Lattice parameters a of crystals with the antifluorite structure

For 7 crystals with the antifluorite structure, the table gives the lattice parameters a as calculated with r2SCAN+D3(BJ)-ATM in the unnamed plane-wave code. The mean atomic mass column is derived from the formula, not computed.

| crystal | mean atomic mass (u) | a (Å) |
|---|---|---|
| In2Sn | 116 | 7.1355 |
| Ag2Sn | 111 | 6.4404 |
| Rb2Se | 83 | 7.9926 |
| Al2Sn | 58 | 6.6095 |
| Mg2Sn | 56 | 6.7278 |
| K2O | 31 | 6.3240 |
| Li2O | 10 | 4.5451 |

Rb2Se tops the table in lattice parameter a with 7.9926 Å, while Li2O is at the bottom with 4.5451 Å. In most cases, a crystal with a larger lattice parameter a also has a higher mean atomic mass. Not all crystals follow this. Mg2Sn has a larger lattice parameter a than Ag2Sn (6.7278 Å against 6.4404 Å) but a lower mean atomic mass (56 u against 111 u). Compare Ag2Sn and K2O: nearly equal lattice parameter a (6.4404 Å, 6.3240 Å), clearly different mean atomic mass (111 u, 31 u).